The following maximum lasting d-shell moment, quasiparticle mass enhancement and maximum instantaneous d-shell moment of 7 crystals that contain molybdenum come from calculations I ran in w2dynamics with PBEsol+DMFT. The crystal structures were relaxed beforehand with r2SCAN. The DMFT results are for the paramagnetic state at 600 K.

| crystal | structure | max. lasting moment of a d shell (μB) | mass enhancement | max. instantaneous moment of a d shell (μB) |
|---|---|---|---|---|
| Ta5Mo | Cmmm | 0.045 | 1.011 | 1.720 |
| WMoSi2Ge2 | Cmmm | 0.000 | 1.033 | 1.686 |
| TaMoSi2Ge2 | Amm2 | 0.105 | 1.046 | 1.728 |
| Ta3Mo2 | I4/mmm | 0.086 | 1.051 | 1.718 |
| InMo | P4/nmm | 0.080 | 1.108 | 1.764 |
| Mo2AsC | Pmm2 | 0.174 | 1.133 | 1.761 |
| GaMoO4 | Cmmm | 0.219 | 1.207 | 1.592 |

GaMoO4 has the largest quasiparticle mass enhancement in the table, at 1.207, and Ta5Mo the smallest, at 1.011. As a rule, a larger quasiparticle mass enhancement goes with a larger maximum lasting d-shell moment in this table, with some exceptions. InMo goes against this. Its quasiparticle mass enhancement is larger than that of TaMoSi2Ge2 (1.108 against 1.046), yet its maximum lasting d-shell moment is smaller (0.080 μB against 0.105 μB). Mean quasiparticle mass enhancement: 1.036 for the 3 crystals that contain tantalum, 1.120 for the rest.